Computed values of band gap and volume per atom: crystals of space group R3m

Calculations with BLYP in SIESTA gave the band gap and volume per atom shown here for 9 crystals of space group R3m.

```
crystal     band gap (eV)  volume per atom (Å³)
ScTaPd2Pb2          0.420                23.169
Zr4SeS7             0.442                25.640
ScTaPd2Sn2          0.483                21.968
ScTaPd2Ge2          0.603                19.589
Hf4SeS7             0.630                24.941
ScTaPd2Si2          0.661                18.854
K2TaNbO6            2.214                13.638
KNbO3               2.273                13.846
PbTiO3              2.684                13.560
```

ScTaPd2Pb2 has the smallest band gap in the table, at 0.420 eV. The largest band gap, 2.684 eV, is found for PbTiO3. Where the volume per atom is larger, the band gap is mostly smaller. Against the trend, Hf4SeS7, although its volume per atom (24.941 Å³) is larger than that of ScTaPd2Sn2 (21.968 Å³), has a band gap of 0.630 eV, which is larger than the 0.483 eV of ScTaPd2Sn2.